For each of 7 crystals of three elements, the table shows the density of states near the Fermi level and maximum atomic spin moment. These figures were computed with LDA, using FLEUR MaX-R8.1. The structures were relaxed with a different method, PBE+D3(BJ), before these calculations.

| crystal | DOS within 0.2 eV of the Fermi level (states/eV per atom) | max. spin moment of an atom (μB) |
|---|---|---|
| NbVS4 | 0.8 | 0.46 |
| MoPF | 0.9 | 0.37 |
| TiReSe4 | 0.8 | 0.00 |
| VReSe4 | 0.9 | 0.00 |
| VSbS4 | 0.7 | 0.46 |
| VSbTe4 | 0.7 | 0.69 |
| VSbSe4 | 0.6 | 0.70 |

The density of states near the Fermi level mostly runs against the maximum atomic spin moment. A larger maximum atomic spin moment usually comes with a lower density of states near the Fermi level. Not every crystal fits. MoPF has the larger maximum atomic spin moment (0.37 μB, against 0.00 μB for TiReSe4) but the higher density of states near the Fermi level (0.9 states/eV per atom, against 0.8 states/eV per atom).

Down the group, the maximum atomic spin moment does not move in one direction: VSbS4 0.46 μB, VSbSe4 0.70 μB, VSbTe4 0.69 μB. The 3 crystals that contain antimony have a mean maximum atomic spin moment of 0.62 μB. For the others, the mean is 0.21 μB.